**Table of formation energy and maximum zone-centre phonon frequency without LO shift for crystals of the CsCl type**

Here are 11 crystals of the CsCl type. The columns show formation energy and maximum zone-centre phonon frequency without LO shift. These are calculated values. The method is HSE06, and the program is the unnamed code. The mean atomic mass comes straight from the chemical formula. It is not part of the calculations.

```json
[
  {"crystal": "VPt", "mean atomic mass (u)": 123, "formation energy (eV/atom)": -0.581, "max. phonon at Γ, no LO shift (cm⁻¹)": 158.24},
  {"crystal": "ZrCo", "mean atomic mass (u)": 75, "formation energy (eV/atom)": -0.516, "max. phonon at Γ, no LO shift (cm⁻¹)": 196.55},
  {"crystal": "VRh", "mean atomic mass (u)": 77, "formation energy (eV/atom)": -0.506, "max. phonon at Γ, no LO shift (cm⁻¹)": 187.70},
  {"crystal": "FeCo", "mean atomic mass (u)": 57, "formation energy (eV/atom)": -0.450, "max. phonon at Γ, no LO shift (cm⁻¹)": 274.92},
  {"crystal": "CoSi", "mean atomic mass (u)": 44, "formation energy (eV/atom)": -0.334, "max. phonon at Γ, no LO shift (cm⁻¹)": 279.47},
  {"crystal": "VCo", "mean atomic mass (u)": 55, "formation energy (eV/atom)": -0.297, "max. phonon at Γ, no LO shift (cm⁻¹)": 262.58},
  {"crystal": "CuPd", "mean atomic mass (u)": 85, "formation energy (eV/atom)": -0.215, "max. phonon at Γ, no LO shift (cm⁻¹)": 207.95},
  {"crystal": "VMo", "mean atomic mass (u)": 73, "formation energy (eV/atom)": -0.146, "max. phonon at Γ, no LO shift (cm⁻¹)": 307.46},
  {"crystal": "CoNi", "mean atomic mass (u)": 59, "formation energy (eV/atom)": -0.046, "max. phonon at Γ, no LO shift (cm⁻¹)": 237.40},
  {"crystal": "TaPd", "mean atomic mass (u)": 144, "formation energy (eV/atom)": -0.030, "max. phonon at Γ, no LO shift (cm⁻¹)": 88.34},
  {"crystal": "VCu", "mean atomic mass (u)": 57, "formation energy (eV/atom)": 0.352, "max. phonon at Γ, no LO shift (cm⁻¹)": 214.12}
]
```

The top value of the maximum zone-centre phonon frequency without LO shift belongs to VMo: 307.46 cm⁻¹. The bottom value belongs to TaPd: 88.34 cm⁻¹. The mean atomic mass tends to go against the maximum zone-centre phonon frequency without LO shift. Crystals whose maximum zone-centre phonon frequency without LO shift is higher mostly have a mean atomic mass that is lower. Not every pair fits. VMo has the higher maximum zone-centre phonon frequency without LO shift, 307.46 cm⁻¹ compared with 262.58 cm⁻¹ for VCo. Its mean atomic mass, 73 u, is higher than the 55 u of VCo. 5 of the crystals contain cobalt. Their mean maximum zone-centre phonon frequency without LO shift is 250.18 cm⁻¹. For the others it is 193.97 cm⁻¹.